**Calculated density, mean nearest-neighbour distance and formation energy of crystals that contain gallium**

We look at the density, mean nearest-neighbour distance and formation energy of 16 crystals that contain gallium. The numbers are calculated, not measured. The method is PET-MAD-S 1.6, and the program is UPET. The mean atomic mass follows from the formula, not from the calculations.

```json
[
  {"crystal": "Zn2GaCuS4", "structure": "I-42m", "density (g/cm³)": 4.3, "mean nearest-neighbour distance (Å)": 2.303, "mean atomic mass (u)": 49.0, "formation energy (eV/atom)": -0.88},
  {"crystal": "CaGa2As2", "structure": "R-3m", "density (g/cm³)": 4.8, "mean nearest-neighbour distance (Å)": 2.586, "mean atomic mass (u)": 65.9, "formation energy (eV/atom)": -0.77},
  {"crystal": "Al3Ga2P4N", "structure": "Imm2", "density (g/cm³)": 3.3, "mean nearest-neighbour distance (Å)": 2.205, "mean atomic mass (u)": 35.8, "formation energy (eV/atom)": -0.61},
  {"crystal": "Ga2InBN4", "structure": "P3m1", "density (g/cm³)": 6.0, "mean nearest-neighbour distance (Å)": 1.821, "mean atomic mass (u)": 40.1, "formation energy (eV/atom)": -0.29},
  {"crystal": "ScAlGa2N4", "structure": "P-42m", "density (g/cm³)": 4.7, "mean nearest-neighbour distance (Å)": 1.944, "mean atomic mass (u)": 33.4, "formation energy (eV/atom)": -1.15},
  {"crystal": "Ga7InN8", "structure": "Cmmm", "density (g/cm³)": 7.6, "mean nearest-neighbour distance (Å)": 2.079, "mean atomic mass (u)": 44.7, "formation energy (eV/atom)": -0.14},
  {"crystal": "GaPb4", "structure": "I4/mmm", "density (g/cm³)": 10.3, "mean nearest-neighbour distance (Å)": 3.322, "mean atomic mass (u)": 179.7, "formation energy (eV/atom)": 0.07},
  {"crystal": "GaSb", "structure": "I-4m2", "density (g/cm³)": 6.8, "mean nearest-neighbour distance (Å)": 2.844, "mean atomic mass (u)": 95.7, "formation energy (eV/atom)": 0.06},
  {"crystal": "GaIn3S4", "structure": "Cmmm", "density (g/cm³)": 5.1, "mean nearest-neighbour distance (Å)": 2.743, "mean atomic mass (u)": 67.8, "formation energy (eV/atom)": -0.56},
  {"crystal": "AlGa2As2P", "structure": "I-4m2", "density (g/cm³)": 4.4, "mean nearest-neighbour distance (Å)": 2.415, "mean atomic mass (u)": 57.9, "formation energy (eV/atom)": -0.52},
  {"crystal": "AlGaIn4As6", "structure": "Cm", "density (g/cm³)": 5.3, "mean nearest-neighbour distance (Å)": 2.557, "mean atomic mass (u)": 83.8, "formation energy (eV/atom)": -0.41},
  {"crystal": "Ga2In2Sb3As", "structure": "Pmm2", "density (g/cm³)": 5.6, "mean nearest-neighbour distance (Å)": 2.630, "mean atomic mass (u)": 101.2, "formation energy (eV/atom)": -0.25},
  {"crystal": "Al2GaF9", "structure": "P-3m1", "density (g/cm³)": 3.3, "mean nearest-neighbour distance (Å)": 1.807, "mean atomic mass (u)": 24.6, "formation energy (eV/atom)": -3.54},
  {"crystal": "AlGa2In3N6", "structure": "P3m1", "density (g/cm³)": 6.2, "mean nearest-neighbour distance (Å)": 1.993, "mean atomic mass (u)": 49.6, "formation energy (eV/atom)": -0.46},
  {"crystal": "GaInSbP", "structure": "Cm", "density (g/cm³)": 5.1, "mean nearest-neighbour distance (Å)": 2.501, "mean atomic mass (u)": 84.3, "formation energy (eV/atom)": -0.23},
  {"crystal": "Al5GaIn2As8", "structure": "I-4m2", "density (g/cm³)": 4.4, "mean nearest-neighbour distance (Å)": 2.488, "mean atomic mass (u)": 64.6, "formation energy (eV/atom)": -0.52}
]
```

A higher formation energy usually means a higher density in this table. The link is a tendency, not an exact one. Compare GaInSbP with AlGa2In3N6. The formation energy of GaInSbP is higher, −0.23 eV/atom against −0.46 eV/atom. But the density of GaInSbP is lower, 5.1 g/cm³ against 6.2 g/cm³.